The table below holds calculated values of effective hole mass and formation energy for 9 crystals of three elements. All of them come from PBEsol runs in CP2K.

\begin{tabular}{lrrr}
\hline
crystal & structure & hole mass (mₑ) & formation energy (eV/atom) \\
\hline
YAlO3 & R-3c & 0.906 & -3.384 \\
HfSiO4 & I4\_1md & 1.681 & -3.059 \\
TiSiO4 & Fmmm & 1.461 & -2.811 \\
MgSiO3 & R3c & 1.779 & -2.695 \\
Nb2PbO6 & P-31m & 0.635 & -2.410 \\
PbTiO3 & cubic perovskite & 0.398 & -2.393 \\
TiPtGe & half-Heusler & 0.646 & -0.904 \\
SrZn2N2 & P-3m1 & 0.192 & -0.386 \\
InBN2 & P3m1 & 0.351 & 0.033 \\
\hline
\end{tabular}

Crystals with a higher formation energy mostly have a smaller effective hole mass. MgSiO3 breaks the pattern relative to YAlO3. Its formation energy is higher (-2.695 eV/atom against -3.384 eV/atom), and still its effective hole mass is larger (1.779 mₑ against 0.906 mₑ).